Calculated electron affinity and band gap for films with (11-20) faces that contain oxygen

The table below gives the electron affinity and band gap for 7 films with (11-20) faces that contain oxygen. All numbers come from LDA calculations run in Quantum ESPRESSO. A relaxation with PBE was done first. The calculations here use the resulting structures.

| crystal | crystal structure | film | electron affinity (eV) | band gap (eV) |
|---|---|---|---|---|
| Cs2O(11-20) | R-3m | 4.3 Å | 1.55 | 0.8 |
| ZnO(11-20) | wurtzite | 4.9 Å | 4.89 | 1.6 |
| Ba2SO(11-20) | P3m1 | 6.9 Å | 2.08 | 2.0 |
| LaYO3(11-20) | P3m1 | 7.6 Å | 1.65 | 2.9 |
| LiNbO3(11-20) | R3c | 10.4 Å | 3.90 | 3.1 |
| MgBeO2(11-20) | P3m1 | 9.1 Å | 2.19 | 3.5 |
| BaCO3(11-20) | R3m | 8.1 Å | 1.52 | 3.8 |

Of all crystals in the table, BaCO3(11-20) has the largest band gap, at 3.8 eV. Cs2O(11-20) has the smallest band gap, at 0.8 eV. The electron affinity does not show a clear connection to the band gap here. In electron affinity, Cs2O(11-20) and BaCO3(11-20) are very close, at 1.55 eV and 1.52 eV. In band gap, they are far apart, at 0.8 eV and 3.8 eV.